## A comparison of Debye temperature, longitudinal speed of sound and maximum zone-centre phonon frequency without LO shift among crystals of space group Cm that contain phosphorus

This screening covered 11 crystals of space group Cm that contain phosphorus. Their Debye temperature, longitudinal speed of sound and maximum zone-centre phonon frequency without LO shift were computed with PET-OMat-S in UPET 0.3.1 and are collected in the table.

```json
[
  {"crystal": "In4SbP3", "elastic Debye temperature (K)": 254.62, "longitudinal speed of sound (km/s)": 4.20, "max. phonon at Γ, no LO shift (cm⁻¹)": 304},
  {"crystal": "Ga4SbAsP2", "elastic Debye temperature (K)": 330.84, "longitudinal speed of sound (km/s)": 4.89, "max. phonon at Γ, no LO shift (cm⁻¹)": 345},
  {"crystal": "In4SbPN2", "elastic Debye temperature (K)": 235.29, "longitudinal speed of sound (km/s)": 3.99, "max. phonon at Γ, no LO shift (cm⁻¹)": 472},
  {"crystal": "B3SbAsP", "elastic Debye temperature (K)": 622.76, "longitudinal speed of sound (km/s)": 7.30, "max. phonon at Γ, no LO shift (cm⁻¹)": 752},
  {"crystal": "Al3SbAsP", "elastic Debye temperature (K)": 371.88, "longitudinal speed of sound (km/s)": 5.72, "max. phonon at Γ, no LO shift (cm⁻¹)": 404},
  {"crystal": "TaNb2AsP2", "elastic Debye temperature (K)": 453.41, "longitudinal speed of sound (km/s)": 6.18, "max. phonon at Γ, no LO shift (cm⁻¹)": 395},
  {"crystal": "Ga3SbAsP", "elastic Debye temperature (K)": 313.91, "longitudinal speed of sound (km/s)": 4.68, "max. phonon at Γ, no LO shift (cm⁻¹)": 329},
  {"crystal": "GaSb2AsP2", "elastic Debye temperature (K)": 171.08, "longitudinal speed of sound (km/s)": 2.79, "max. phonon at Γ, no LO shift (cm⁻¹)": 351},
  {"crystal": "In3SbAsP", "elastic Debye temperature (K)": 230.06, "longitudinal speed of sound (km/s)": 3.91, "max. phonon at Γ, no LO shift (cm⁻¹)": 282},
  {"crystal": "Nb2AsP", "elastic Debye temperature (K)": 474.79, "longitudinal speed of sound (km/s)": 6.50, "max. phonon at Γ, no LO shift (cm⁻¹)": 384},
  {"crystal": "Al4GaAsP4", "elastic Debye temperature (K)": 470.15, "longitudinal speed of sound (km/s)": 6.88, "max. phonon at Γ, no LO shift (cm⁻¹)": 428}
]
```

At the two ends of the Debye temperature range stand B3SbAsP, at the top with 622.76 K, and GaSb2AsP2, at the bottom with 171.08 K. There is a general trend for the longitudinal speed of sound and the Debye temperature to rise together, although it does not hold for every crystal. The trend has exceptions. Al4GaAsP4 has a higher longitudinal speed of sound than Nb2AsP (6.88 km/s against 6.50 km/s), yet its Debye temperature, 470.15 K, is lower than that of Nb2AsP, 474.79 K. Mean Debye temperature: 239.99 K for the 3 crystals that contain indium, 401.10 K for all others.